# A computational survey of band gap and mean nearest-neighbour distance in crystals that contain aluminium

This table lists 9 crystals that contain aluminium together with their band gap and mean nearest-neighbour distance, each computed with LDA as implemented in ABINIT. As is typical of LDA, the calculated band gaps are expected to lie below experimental values.

| crystal | band gap (eV) | mean nearest-neighbour distance (Å) |
|---|---|---|
| AlBAs2 (P-6m2) | 0.0 | 2.1628 |
| HfAlNi2 (Heusler) | 0.0 | 2.5707 |
| LiAlSi (half-Heusler) | 0.0 | 2.5271 |
| Al2NiRh (Heusler) | 0.0 | 2.5121 |
| ScAlIn2N4 (Cmmm) | 1.2 | 2.1627 |
| Al4GaInN6 (P3m1) | 1.6 | 1.8956 |
| AlAgO2 (P6_3/mmc) | 1.7 | 1.9376 |
| AlBiO3 (R3c) | 2.8 | 1.9597 |
| GaAlN2 (Pm) | 3.2 | 1.8866 |

For Al4GaInN6 and GaAlN2, the mean nearest-neighbour distance differs only slightly (1.8956 Å versus 1.8866 Å), while the band gap differs clearly (1.6 eV versus 3.2 eV). A larger mean nearest-neighbour distance is, for the most part, accompanied by a smaller band gap. One exception is AlBiO3 relative to Al4GaInN6. The mean nearest-neighbour distance is 1.9597 Å for AlBiO3 and 1.8956 Å for Al4GaInN6, but the band gap of AlBiO3, 2.8 eV, is larger than the 1.6 eV of Al4GaInN6. Among the 3 crystals that contain nitrogen, the mean band gap is 2.0 eV. The remaining crystals have a mean of 0.8 eV.